**Computed density of states near the Fermi level and substitution energy for point defects in crystals that contain sulfur**

Here we summarize r2SCAN+D3(BJ) calculations in VASP 6.6.1 of the density of states near the Fermi level and substitution energy for 9 point defects in crystals that contain sulfur.

```
crystal	crystal structure	defect	DOS within 0.4 eV of the Fermi level (states/eV per atom)	substitution energy (eV)
TaS2	CdI2 type	Br-doped, cell of 27 atoms	0.333	-0.31
PdPtTeS	R3m	P-doped, cell of 28 atoms	0.439	-0.21
TiMoSe2S2	P3m1	Br-doped, cell of 24 atoms	0.314	-0.14
Pt3Se4S2	P3m1	Cl-doped, cell of 36 atoms	0.199	0.46
Nb2PdSe2S4	C2/m	Ga-doped, cell of 45 atoms	0.153	0.46
VS2	CdI2 type	P-doped, cell of 27 atoms	0.601	1.46
TaMoS4	P-6m2	As-doped, cell of 24 atoms	0.482	1.97
NbMoSe3S	P3m1	P-doped, cell of 24 atoms	0.327	1.98
TaMoSe2S2	P-6m2	Fe-doped, cell of 24 atoms	0.242	2.51
```

Of all the crystals listed, Fe-doped TaMoSe2S2 has the highest substitution energy (2.51 eV) and Br-doped TaS2 the lowest (-0.31 eV). Knowing the density of states near the Fermi level of a crystal here tells you little about its substitution energy. With almost equal density of states near the Fermi level (0.333 states/eV per atom for Br-doped TaS2, 0.327 states/eV per atom for P-doped NbMoSe3S), these two still differ clearly in substitution energy: -0.31 eV against 1.98 eV. Crystals that contain molybdenum, 4 in this table, average 1.58 eV in substitution energy, while the others average 0.37 eV.

The defect energies are for neutral defects, with atoms exchanged with the pure elements.